Table of volume per atom and density: elemental crystals

For 9 elemental crystals, volume per atom and density were calculated with PBEsol+D3(BJ), using GPAW 26.7.0. The table gives the results.

```
crystal	volume per atom (Å³)	density (g/cm³)
Si (P6_3/mmc)	19.7	2.37
Sr (fcc)	49.0	2.97
Ge (Ia-3)	20.3	5.95
Ge (Cmmm)	17.7	6.82
Sn (Immm)	25.0	7.89
Cu (P6_3/mmc)	11.0	9.61
Ag (hcp)	16.0	11.18
Pt (bcc)	14.8	21.96
Os (hcp)	13.5	23.33
```

Sr has the largest volume per atom in the table, 49.0 Å³. Cu has the smallest, 11.0 Å³. As a rule, where the density is higher, the volume per atom is smaller. The tendency does not always hold. For Sn, the density is higher than for Si (7.89 g/cm³ against 2.37 g/cm³), and still its volume per atom is larger (25.0 Å³ against 19.7 Å³). Despite more room per atom, Sn is the denser one. Its atoms are heavier on average, 118.7 u compared with 28.1 u in Si, and since density is mean atomic mass divided by volume per atom, that settles it. Also against the tendency: Pt has a higher density than Cu (21.96 g/cm³ and 9.61 g/cm³), while its volume per atom is larger (14.8 Å³ and 11.0 Å³). Mean atomic mass decides it. For Pt it is 195.1 u, for Cu only 63.5 u. Because density is mean atomic mass over volume per atom, Pt ends up denser than Cu in spite of its larger volume per atom.